The table lists the band gap, volume per atom and transverse speed of sound of 7 crystals that contain silver. The values were calculated with optB88-vdW in SIESTA 5.4.2.

| crystal | structure | band gap (eV) | volume per atom (Å³) | transverse speed of sound (km/s) |
|---|---|---|---|---|
| Li2AgI3 | Cmc2_1 | 3.1 | 34.27 | 0.939 |
| Cs2AgBiBr6 | Fm-3m | 1.3 | 37.09 | 1.429 |
| LaAg | CsCl type | 0.0 | 27.34 | 1.529 |
| ZnAgPt2 | Pmmm | 0.0 | 15.75 | 1.577 |
| Mg2InAgSe4 | I-42m | 1.1 | 27.91 | 1.731 |
| BaAgAs | P-6m2 | 0.0 | 28.15 | 2.190 |
| MgAg | CsCl type | 0.0 | 18.33 | 2.265 |

- Among these crystals, the transverse speed of sound is highest for MgAg and lowest for Li2AgI3. The values are 2.265 km/s and 0.939 km/s.
- The band gap and the transverse speed of sound tend to move in opposite directions. A larger band gap usually goes with a lower transverse speed of sound.
- Mg2InAgSe4 and LaAg are an exception. Mg2InAgSe4 has the larger band gap (1.1 eV against 0.0 eV). Yet its transverse speed of sound is higher, at 1.731 km/s against 1.529 km/s.